## Crystals that contain sodium, calculated density, minimum optical phonon frequency and mean nearest-neighbour distance

This table holds calculated density, minimum optical phonon frequency and mean nearest-neighbour distance of 9 crystals that contain sodium. Method: PET-OMAD-S, program: UPET 0.3.1. Unlike the other columns, mean atomic mass needs no calculation beyond the formula.

| crystal | structure | mean atomic mass (u) | density (g/cm³) | min. optical phonon at Γ (cm⁻¹) | mean nearest-neighbour distance (Å) |
|---|---|---|---|---|---|
| Na4TiP2O9 | Cmme | 22 | 2.75 | -105.01 | 1.7805 |
| Na3As2PCl2 | Fmm2 | 40 | 2.78 | -121.41 | 2.5278 |
| Na6BiP | P-6m2 | 47 | 2.92 | 55.56 | 2.9503 |
| BaNa2 | P6_3/mmc | 61 | 2.32 | 21.75 | 3.7650 |
| NaBiS2 | P-6m2 | 74 | 4.24 | -105.31 | 2.6269 |
| NaSc2CuTe4 | P4/mmm | 86 | 5.78 | -63.22 | 2.8861 |
| Na2InPb | F-43m | 92 | 5.63 | 69.82 | 3.2795 |
| NaPb | P4/mmm | 115 | 6.98 | 102.69 | 3.3567 |
| NaSrHg2 | Heusler | 128 | 7.75 | 44.74 | 3.2906 |

The highest minimum optical phonon frequency belongs to NaPb (102.69 cm⁻¹), the lowest to Na3As2PCl2 (-121.41 cm⁻¹). The mean nearest-neighbour distance and the minimum optical phonon frequency tend to rise together: a larger mean nearest-neighbour distance mostly comes with a higher minimum optical phonon frequency. An exception: BaNa2 has a larger mean nearest-neighbour distance than Na2InPb (3.7650 Å against 3.2795 Å), while its minimum optical phonon frequency is lower (21.75 cm⁻¹ against 69.82 cm⁻¹). Where the table shows a negative frequency, the mode is imaginary. The structure in this form is then not stable. Not every crystal here is known to be makeable. Calculations of this kind cannot settle that, and some of these crystals exist only on paper.